### The lattice parameter a and density of crystals of space group R3m that contain tellurium from calculation

The table lists the calculated lattice parameter a and density of 6 crystals of space group R3m that contain tellurium, obtained with PBE+D3 in Quantum ESPRESSO. The mean atomic mass is not computed but derived from the chemical formula.

| crystal | mean atomic mass (u) | a (Å) | density (g/cm³) |
|---|---|---|---|
| Hg2TeSe | 151.9 | 4.50 | 7.816 |
| BiSbTe3 | 142.7 | 4.38 | 7.128 |
| BiSbTe2Se | 133.0 | 4.29 | 6.988 |
| Cd2TeSe | 107.8 | 4.48 | 5.649 |
| Sb2TeSe2 | 105.8 | 4.15 | 6.110 |
| Zn2TeSe | 84.3 | 4.16 | 5.495 |

As a tendency, a higher density is found together with a higher mean atomic mass. Against this tendency, Cd2TeSe has a higher mean atomic mass than Sb2TeSe2 (107.8 u and 105.8 u) and still a lower density (5.649 g/cm³ and 6.110 g/cm³).

With a volume per atom of 31.70 Å³ against 28.76 Å³ for Sb2TeSe2, Cd2TeSe has the lower density even though its atoms are heavier. The density grows at each step along Zn2TeSe 5.495 g/cm³, Cd2TeSe 5.649 g/cm³, Hg2TeSe 7.816 g/cm³, in which one element moves down its group. Hg2TeSe has the highest density in the table (7.816 g/cm³), and Zn2TeSe has the lowest density (5.495 g/cm³).